Point defects in crystals that contain oxygen: substitution energy and maximum gap near the Fermi level

For 14 point defects in crystals that contain oxygen, the substitution energy and maximum gap near the Fermi level given here were calculated with PBE, using VASP.

| crystal | crystal structure | defect | substitution energy (eV) | max. gap near the Fermi level (eV) |
|---|---|---|---|---|
| ScAlO3 | R3c | Cd-doped, cell of 40 atoms | 7.33 | 4.27 |
| HfSi2SnO8 | I-4m2 | Ge-doped, cell of 48 atoms | 1.72 | 2.13 |
| Mg3Zn2O5 | R-3m | In-doped, cell of 40 atoms | 4.73 | 1.77 |
| MgZn2O3 | Cmc2_1 | Ga-doped, cell of 24 atoms | 0.08 | 1.36 |
| ZrTi2Pb3O9 | P4mm | Bi-doped, cell of 30 atoms | 1.35 | 2.05 |
| HfGeO4 | Cmmm | Al-doped, cell of 24 atoms | -1.90 | 1.96 |
| InBO3 | R-3c | Si-doped, cell of 40 atoms | 2.10 | 2.15 |
| Ga2CdO4 | spinel | Si-doped, cell of 28 atoms | -0.88 | 1.43 |
| TaNO | P2_1/c | As-doped, cell of 24 atoms | 8.34 | 1.13 |
| MgZnO2 | R-3m | N-doped, cell of 28 atoms | 5.15 | 1.92 |
| ZrTiO4 | I-4m2 | Y-doped, cell of 30 atoms | 2.28 | 2.31 |
| CaPtB2O6 | R-3 | Ga-doped, cell of 40 atoms | -2.51 | 2.22 |
| Mg5ZnO6 | C2/m | F-doped, cell of 24 atoms | 1.74 | 2.80 |
| HfTi3O8 | Cmmm | V-doped, cell of 24 atoms | 2.35 | 1.27 |

Among the crystals listed, As-doped TaNO has the highest substitution energy, at 8.34 eV, and Ga-doped CaPtB2O6 the lowest, at -2.51 eV. Comparing the substitution energy with the maximum gap near the Fermi level across the table reveals no evident trend. The defect energies are for neutral defects, with atoms exchanged with the pure elements.